### Films with (100) faces that contain oxygen: ionisation energy and electron affinity

For 10 films with (100) faces that contain oxygen, the table gives the ionisation energy and electron affinity as calculated in VASP at the LDA level. The geometries used here come from earlier relaxations with r2SCAN.

| crystal | crystal structure | film | ionisation energy (eV) | electron affinity (eV) |
|---|---|---|---|---|
| ZrO2(100) | Pca2_1 | 7.9 Å | 7.6 | 4.1 |
| Sr2ZrTiO6(100) | I4/m | 11.2 Å | 6.4 | 3.5 |
| ThSeO(100) | P4/nmm | 8.0 Å | 4.9 | 3.2 |
| ThSiO4(100) | I4_1/amd | 10.7 Å | 7.2 | 2.9 |
| YClO(100) | P4/nmm | 7.7 Å | 6.9 | 2.5 |
| ZrTiO4(100) | Pmma | 9.7 Å | 6.8 | 4.6 |
| HfSnO4(100) | Cmmm | 10.2 Å | 7.6 | 6.5 |
| YOF(100) | P4/nmm | 7.6 Å | 5.6 | 1.7 |
| CaSO4(100) | Cmcm | 7.0 Å | 7.8 | 2.1 |
| ZnSn2O3(100) | C2/m | 13.3 Å | 4.9 | 3.3 |

In this table the electron affinity and the ionisation energy show no clear relation. HfSnO4(100) has the largest electron affinity in the table, 6.5 eV, and YOF(100) has the smallest electron affinity, 1.7 eV.